Calculated ionisation energy and band gap for films that contain bismuth

We calculated the ionisation energy and band gap of 9 films that contain bismuth with PBEsol, using GPAW 26.7.0 with local orbitals. The results are collected in the table.

```
crystal               crystal structure                    film  ionisation energy (eV)  band gap (eV)
Na3Bi(0001)                    P6_3/mmc                   9.6 Å                   2.854          0.153
BiSbTe4(010)                       C2/m                   4.6 Å                   3.804          0.399
GaInBiAs(11-20)                     R3m                  11.0 Å                   4.311          0.372
AlInBiP(11-20)                      R3m                   8.6 Å                   4.609          0.840
Zn2Si2BiSb2As(11-20)                  –  8 Å, Bi at the surface                   4.341          0.158
Bi2Sb2Te5Se(010)                     Cm                   4.3 Å                   4.654          1.197
Ge2BiSbTe5(010)                      Cm                   6.0 Å                   4.402          0.631
AlGaInBiSb4(100)                    I-4                   6.4 Å                   4.652          0.659
CuBiS2(010)                        Pnma                   7.8 Å                   4.691          0.440
```

Of the crystals in the table, Bi2Sb2Te5Se(010) had the largest band gap (1.197 eV) and Na3Bi(0001) the smallest band gap (0.153 eV). There was a general trend in the table for the band gap to be larger when the ionisation energy was higher.

CuBiS2(010) and AlInBiP(11-20) went against the tendency. The ionisation energy was higher for CuBiS2(010) (4.691 eV) than for AlInBiP(11-20) (4.609 eV), while the band gap of CuBiS2(010) (0.440 eV) was smaller than that of AlInBiP(11-20) (0.840 eV). Bi2Sb2Te5Se(010) and AlGaInBiSb4(100) were close in ionisation energy, at 4.654 eV and 4.652 eV, yet far apart in band gap, at 1.197 eV and 0.659 eV.